Table of band gaps for 16 crystals of three elements. The calculations were done in VASP with PBE+D3. The crystal structures were relaxed beforehand with PBE. The mean atomic mass is not a calculated result. It follows directly from the formula.

```
crystal,mean atomic mass (u),band gap (eV)
RbKCl2 (P4/mmm),48.9,4.879
K3BrCl2 (Immm),44.7,4.622
Mg2SnO4 (Pbam),33.0,2.727
Ge2Se3S (C2),69.0,1.763
LiInSe2 (Pna2_1),69.9,1.637
Zn5Se2S3 (Cm),58.1,1.538
Zn2CdS3 (I-4m2),56.6,1.535
Zn2SeS (Ima2),60.4,1.426
Zn2SeS (F-43m),60.4,1.413
Zn2SeS (R3m),60.4,1.354
Cd3HgTe4 (Pm),131.0,0.197
InCuSe2 (I-42d),84.1,0.000
CuInS2 (I-42d),60.6,0.000
BiSbO4 (P-4m2),65.8,0.000
Cd2SeS (R-3m),84.0,0.000
GaIn5Sb6 (Cm),114.5,0.000
```

On average, the band gap is 0.409 eV for the 4 crystals that contain indium and 1.788 eV for the others. In most cases the crystal with the higher mean atomic mass has the smaller band gap. LiInSe2 and Zn2SeS (R3m) don't fit this. The mean atomic mass of LiInSe2 is higher (69.9 u vs. 60.4 u), but its band gap of 1.637 eV is larger than the 1.354 eV of Zn2SeS (R3m). Same story for Ge2Se3S versus Zn2SeS (Ima2). The mean atomic mass of Ge2Se3S is higher, 69.0 u compared with 60.4 u, but its band gap is larger, at 1.763 eV against 1.426 eV for Zn2SeS (Ima2).